For 13 crystals of three elements, the density, band gap and volume per atom were calculated with PBE+D3(BJ) using Quantum ESPRESSO, and the values are given below. The mean atomic mass is included for reference and follows from the formula rather than from the calculations. It is known that band gaps from PBE+D3(BJ) are usually smaller than those measured.

```
crystal            density (g/cm³)  mean atomic mass (u)  band gap (eV)  volume per atom (Å³)
AlB2P3 (P-3m1)                 2.6                    24            0.0                15.142
Al2SeS (P-3m1)                 3.0                    41            1.2                22.942
CaCdCl4 (C2/m)                 3.1                    49            3.8                26.243
Ge4SeS7 (P3m1)                 4.2                    49            0.0                19.745
CaPbF4 (P4/nmm)                5.6                    54            4.2                15.916
InSbS3 (C2/m)                  4.4                    67            1.0                25.083
Ca2LiTl (Heusler)              4.4                    73            0.0                27.285
In2SeS2 (P-3m1)                4.6                    75            0.0                27.083
SnSeS (P2_1/m)                 5.3                    77            0.6                24.070
AuBiCl4 (Cmmm)                 5.3                    91            0.8                28.654
SnSbCl (P3m1)                  5.1                    92            0.0                29.947
LiInI4 (P-3m1)                 5.4                   105            0.0                32.125
BiSbTe (P3m1)                  7.9                   153            0.0                32.310
```

Of all entries, BiSbTe has the highest density, at 7.9 g/cm³, while AlB2P3 has the lowest, at 2.6 g/cm³. A tendency is seen for the mean atomic mass to rise with the density: a higher density mostly goes with a higher mean atomic mass. One exception is given by CaPbF4, whose density (5.6 g/cm³) is higher than that of SnSbCl (5.1 g/cm³) while its mean atomic mass (54 u) is lower than that of SnSbCl (92 u). The atoms of SnSbCl take up more room than those of CaPbF4, with a volume per atom of 29.947 Å³ against 15.916 Å³. This is why SnSbCl is the less dense of the two even though its atoms are heavier, density being the mean atomic mass divided by the volume per atom. For the 3 entries that contain antimony, the mean density comes to 5.8 g/cm³. The other entries give a mean of 4.3 g/cm³.